# Table of distance to the site's neighbours and change in volume per atom for point defects in crystals that contain oxygen

Listed are 12 point defects in crystals that contain oxygen with their distance to the site's neighbours and change in volume per atom, each calculated with PET-OMat-S in UPET 0.3.1.

```json
[
  {"crystal": "RuO2", "crystal structure": "rutile", "defect": "25% Cl", "mean distance to neighbours (Å)": 2.3760, "change in volume (%)": 16.911},
  {"crystal": "Sc2SeSO", "crystal structure": "P6_3mc", "defect": "8.33% Ca", "mean distance to neighbours (Å)": 2.3390, "change in volume (%)": 4.000},
  {"crystal": "TiO2", "crystal structure": "P4_2/mnm", "defect": "Hf-doped, cell of 24 atoms", "mean distance to neighbours (Å)": 2.0717, "change in volume (%)": 3.015},
  {"crystal": "ZrO2", "crystal structure": "I4_1/amd", "defect": "Cl-doped, cell of 30 atoms", "mean distance to neighbours (Å)": 2.5405, "change in volume (%)": 2.692},
  {"crystal": "ZnSnO3", "crystal structure": "R32", "defect": "12.5% Ag", "mean distance to neighbours (Å)": 2.2245, "change in volume (%)": 1.634},
  {"crystal": "CoPtO2", "crystal structure": "R-3m", "defect": "14.3% Cu", "mean distance to neighbours (Å)": 1.9888, "change in volume (%)": 1.382},
  {"crystal": "HfO2", "crystal structure": "P4_2/nmc", "defect": "Te-doped, cell of 48 atoms", "mean distance to neighbours (Å)": 2.1645, "change in volume (%)": 0.977},
  {"crystal": "Li4Co3OF8", "crystal structure": "Cm", "defect": "Mn-doped, cell of 48 atoms", "mean distance to neighbours (Å)": 2.1514, "change in volume (%)": 0.963},
  {"crystal": "In2Si2O7", "crystal structure": "C2/m", "defect": "4.76% N", "mean distance to neighbours (Å)": 1.6756, "change in volume (%)": 0.420},
  {"crystal": "K2Sn2O3", "crystal structure": "R-3m", "defect": "Sb-doped, cell of 28 atoms", "mean distance to neighbours (Å)": 1.9720, "change in volume (%)": 0.147},
  {"crystal": "ZrHfO4", "crystal structure": "P-4m2", "defect": "12.5% Ta, +1.2% biaxial strain in the (001) plane", "mean distance to neighbours (Å)": 1.9387, "change in volume (%)": -0.550},
  {"crystal": "ZnO", "crystal structure": "wurtzite", "defect": "Li-doped, cell of 36 atoms", "mean distance to neighbours (Å)": 2.0038, "change in volume (%)": -0.588}
]
```

As a tendency, crystals whose change in volume per atom is larger also have a larger distance to the site's neighbours. A counterexample is In2Si2O7 with 4.76% N, whose change in volume per atom of 0.420 % is larger than the −0.588 % of Li-doped ZnO, while its distance to the site's neighbours, 1.6756 Å, is smaller than the 2.0038 Å found for Li-doped ZnO. No crystal in the table exceeds the distance to the site's neighbours of Cl-doped ZrO2 (2.5405 Å), and none falls below that of In2Si2O7 with 4.76% N (1.6756 Å).